Results for crystals that contain nitrogen: Young's modulus, effective hole mass and bulk modulus

This table gathers calculated values of the Young's modulus, effective hole mass and bulk modulus for 17 crystals that contain nitrogen. All of them come from r2SCAN calculations run in the unnamed plane-wave code.

| crystal | structure | Young's modulus (GPa) | hole mass (mₑ) | bulk modulus (GPa) |
|---|---|---|---|---|
| In5BN6 | P31m | 187.6 | 0.18 | 162 |
| YAlN2 | P4/mmm | 342.9 | 0.29 | 189 |
| YSc4N5 | Immm | 369.1 | 0.36 | 201 |
| YSc2N3 | P-3m1 | 353.1 | 0.36 | 195 |
| YSc2N3 | Immm | 351.5 | 0.37 | 194 |
| Sc4AlN5 | Immm | 395.7 | 0.38 | 220 |
| YSc3InN5 | I4mm | 331.0 | 0.39 | 193 |
| Sc4GaN5 | Immm | 358.3 | 0.43 | 214 |
| Al2GaIn3N6 | P31m | 204.1 | 0.43 | 165 |
| Y2ScInN4 | R-3m | 276.6 | 0.44 | 181 |
| Sc5InN6 | P2/m | 361.4 | 0.48 | 208 |
| ZrZnN2 | P3m1 | 231.5 | 0.48 | 193 |
| Sc3Ga2InN6 | Cm | 292.4 | 0.60 | 210 |
| La2Si3N4O3 | P-42_1m | 226.5 | 1.38 | 163 |
| MgSiN2 | I-42d | 269.6 | 1.50 | 188 |
| Lu2Si3N4O3 | P-42_1m | 256.2 | 1.53 | 174 |
| AsNO | I2_12_12_1 | 74.7 | 2.20 | 46 |

Looking at the bulk modulus column, Sc4AlN5 stands at the top with 220 GPa, whereas AsNO, at 46 GPa, has the lowest bulk modulus of the table. As a broad tendency, the crystals with a higher Young's modulus are also the ones with a higher bulk modulus, though not in every case. The comparison between YSc2N3 (P-3m1) and Sc3Ga2InN6 departs from this pattern, since YSc2N3 (P-3m1) has the higher Young's modulus, 353.1 GPa against 292.4 GPa, while its bulk modulus is lower, 195 GPa against 210 GPa. The 3 crystals that contain oxygen have a mean bulk modulus of 128 GPa, while the remaining crystals average 194 GPa.